Computed values of densities of states at the Fermi level for crystals of two elements

For 6 crystals of two elements, the densities of states at the Fermi level were obtained from SCAN calculations carried out with GPAW 26.7.0, and the results are collected in the following table. Before the calculations, the structures were relaxed with PBE. Unlike the other columns, the mean atomic mass is determined by the formula alone and was not calculated.

```
crystal  structure  DOS at the Fermi level (states/eV per atom)  mean atomic mass (u)
MoN        WC type                                        0.531                  55.0
WN         WC type                                        0.494                  98.9
NbGe2         Fddd                                        0.381                  79.4
NbGe2       I4/mmm                                        0.299                  79.4
NbN        WC type                                        0.089                  53.5
TaN        WC type                                        0.029                  97.5
```

The mean atomic mass and the density of states at the Fermi level show no evident connection across these crystals.